Calculated work function, surface energy and density of states near the Fermi level of films with (001) faces that contain selenium

This table covers 13 films with (001) faces that contain selenium. For each crystal it gives the work function, surface energy and density of states near the Fermi level. The values come from calculations with PBEsol in VASP 6.6.1.

| crystal | crystal structure | film | work function (eV) | surface energy (J/m²) | DOS within 0.2 eV of the Fermi level (states/eV per atom) |
|---|---|---|---|---|---|
| TaSeN(001) | P2_1/c | 8.4 Å | 5.63 | 1.3 | 0.1 |
| HfSnSe4(001) | I4_1/a | 13.7 Å | 5.73 | 0.5 | 0.2 |
| Ta4GaSe8(001) | F-43m | 15.5 Å | 4.63 | 0.4 | 0.4 |
| MnSe(001) | rock salt | 7.9 Å | 4.36 | 0.4 | 0.4 |
| Cr3Se4(001) | C2/m | 16.8 Å | 4.85 | 1.2 | 0.4 |
| Nb4GaSe8(001) | F-43m | 15.5 Å | 4.88 | 0.4 | 0.4 |
| NiSbSe(001) | P2_13 | 12.1 Å | 4.65 | 0.6 | 0.5 |
| GaMo4Se8(001) | F-43m | 15.2 Å | 4.93 | 0.4 | 0.5 |
| Nb5Se2S2(001) | C2/m | 20.8 Å | 3.57 | 0.9 | 0.6 |
| NiSeS(001) | P2_1/c | 11.4 Å | 4.92 | 0.4 | 0.7 |
| Ti4ZnAs4Se(001) | I4/mmm | 10.1 Å | 4.34 | 0.6 | 0.7 |
| CuSe2(001) | Pa-3 | 6.0 Å | 5.24 | 0.3 | 0.8 |
| TiSe(001) | Pnma | 6.2 Å | 4.01 | 1.0 | 1.0 |

Compare the work function with the surface energy. No clear pattern appears. Compare Cr3Se4(001) with NiSeS(001). The work function is almost equal, 4.85 eV against 4.92 eV. The surface energy is not, 1.2 J/m² against 0.4 J/m².